### Crystals of space group I4/mmm that contain oxygen: maximum zone-centre phonon frequency without LO shift, formation energy, minimum optical phonon frequency and mean nearest-neighbour distance

The table below lists the maximum zone-centre phonon frequency without LO shift, formation energy, minimum optical phonon frequency and mean nearest-neighbour distance of 10 crystals of space group I4/mmm that contain oxygen, calculated at the SevenNet-l3i5 level with SevenNet 0.13.0.

```
crystal     max. phonon at Γ, no LO shift (cm⁻¹)  formation energy (eV/atom)  min. optical phonon at Γ (cm⁻¹)  mean nearest-neighbour distance (Å)
Na4I2O                                     366.3                       -1.34                            52.36                               2.6034
LaMg2PO2                                   389.9                       -2.07                          -131.89                               2.3003
Ca2PbO4                                    587.6                       -1.90                          -133.28                               2.1314
Mg2InPO2                                   524.3                       -1.53                           -92.89                               2.2126
Sr4Bi2O                                    278.4                       -1.48                          -115.42                               2.9135
MgSc2O4                                    870.8                       -2.84                          -211.92                               1.9035
MgGa2O4                                    826.0                       -1.35                          -327.22                               1.8262
TiSn2N2O                                   416.3                       -0.63                           -79.67                               2.1676
In2Pb3O5F2                                 601.0                       -1.53                          -150.04                               2.2985
RuPb2O4                                    557.0                       -0.95                           -68.38                               2.1413
```

There is a general tendency for the mean nearest-neighbour distance to be smaller where the maximum zone-centre phonon frequency without LO shift is higher. Compare In2Pb3O5F2 with TiSn2N2O: maximum zone-centre phonon frequency without LO shift 601.0 cm⁻¹ against 416.3 cm⁻¹, mean nearest-neighbour distance 2.2985 Å against 2.1676 Å. Here the higher maximum zone-centre phonon frequency without LO shift comes with a larger mean nearest-neighbour distance, contrary to the tendency. A negative figure in the phonon frequency column marks an imaginary frequency. It follows that the structure is not stable in its present form. The calculations do not indicate which of these crystals can be made. Some have so far been described only on paper.